Computed elastic constant C11, elastic constant C13 and bulk modulus for crystals of four elements

The table below lists the calculated elastic constant C11, elastic constant C13 and bulk modulus of 11 crystals of four elements. All values were obtained with PET-OMat-S in UPET.

| crystal | structure | C11 (GPa) | C13 (GPa) | bulk modulus (GPa) |
|---|---|---|---|---|
| TiCrWN3 | P-3m1 | 435.9 | 237.3 | 287 |
| TiNbCoRu | P4mm | 279.9 | 153.3 | 186 |
| YSc3GaN5 | R3m | 346.6 | 83.5 | 183 |
| VAlSiC | R3m | 245.6 | 94.4 | 152 |
| ScInB2O6 | R-3 | 303.5 | 97.6 | 151 |
| Sc3Al3Ga2Pt | P-62m | 175.9 | 65.4 | 97 |
| VGeSnC | P-4m2 | 102.9 | 81.7 | 76 |
| AlGa2In3As6 | P3m1 | 92.8 | 25.3 | 52 |
| LaCeSb2Te2 | P4mm | 95.8 | 25.0 | 52 |
| SrMgTeSe | R3m | 65.0 | 28.0 | 42 |
| AlGaIn2Sb4 | I-4 | 60.7 | 30.6 | 41 |

Of all the entries, TiCrWN3 reaches the highest bulk modulus, 287 GPa, whereas AlGaIn2Sb4 shows the lowest, 41 GPa. In general, the bulk modulus is higher where the elastic constant C11 is higher, although the trend is not strict. The trend does not hold for YSc3GaN5 and TiNbCoRu. Although the elastic constant C11 of YSc3GaN5, 346.6 GPa, is higher than that of TiNbCoRu, 279.9 GPa, its bulk modulus is lower, at 183 GPa against 186 GPa.